This table gives the minimum direct gap and effective electron mass of 13 crystals of space group P-3m1. The figures were calculated, using PBEsol within CP2K.

```
crystal      minimum direct gap (eV)  electron mass (mₑ)
Sc2Ge2Te5                       0.71                0.45
K2PdC2                          1.32                0.36
Rb2PdC2                         1.44                0.40
Rb4TiPtCl12                     1.82                1.12
Ba2SrTi3O9                      1.92                0.54
Sr3HfTi2O9                      2.42                0.58
CsLiI2                          3.22                0.32
Mg5ZnO6                         3.33                0.38
Ba3SrTa2O9                      3.50                0.63
Sc2O3                           3.89                0.89
YScAl2O6                        4.19                0.42
Cs5RbCl6                        4.87                0.39
K2BaMgP2O8                      5.30                0.43
```

For the effective electron mass, the extremes are Rb4TiPtCl12 (1.12 mₑ) and CsLiI2 (0.32 mₑ), the former being the largest and the latter the smallest. The effective electron mass and the minimum direct gap show no obvious connection across these crystals.